Below are MACE-MPA-0 results for 18 crystals of space group P-3m1. The calculations were run in MACE and give the density, formation energy and volume per atom of each crystal. Some of these crystals exist only on paper. Calculations of this kind do not show whether all of them can be made.

| crystal | density (g/cm³) | formation energy (eV/atom) | volume per atom (Å³) |
|---|---|---|---|
| IrRu | 17.2 | -0.009 | 14.132 |
| CrWN2 | 11.8 | -0.353 | 9.245 |
| CrWMo2N4 | 10.4 | -0.395 | 9.662 |
| NiMo2 | 9.6 | 0.245 | 14.457 |
| CrAuSe2 | 8.3 | -0.133 | 20.377 |
| TiMo3C2N2 | 7.9 | -0.449 | 10.173 |
| LaYAu2O4 | 7.8 | -2.332 | 18.303 |
| LaIn2BiO6 | 7.0 | -2.093 | 15.879 |
| Nb3CS2 | 6.8 | -0.668 | 14.383 |
| AlAuS2 | 6.8 | -0.358 | 17.555 |
| Al3Ru2 | 6.0 | -0.442 | 15.698 |
| La2YTi3O9 | 5.9 | -3.271 | 12.233 |
| Ba3CaNb2O9 | 5.7 | -3.043 | 15.318 |
| Ba3CaRu2Se9 | 5.5 | -0.937 | 27.623 |
| Mg2Cd4Se3S3 | 5.4 | -0.772 | 21.237 |
| Mg2SnO3 | 5.1 | -2.109 | 11.659 |
| LaSc2AlO6 | 4.4 | -3.220 | 13.271 |
| Rb3I2Br | 3.4 | -1.720 | 48.474 |

The density generally increases with the formation energy. This holds for most, though not necessarily all, of the crystals. Compare Rb3I2Br with La2YTi3O9. The formation energy is -1.720 eV/atom for Rb3I2Br and -3.271 eV/atom for La2YTi3O9. The density, however, is 3.4 g/cm³ for Rb3I2Br and 5.9 g/cm³ for La2YTi3O9, so that of Rb3I2Br is lower. 3 crystals in the table contain chromium. Their mean density is 10.2 g/cm³. The remaining crystals average 7.0 g/cm³.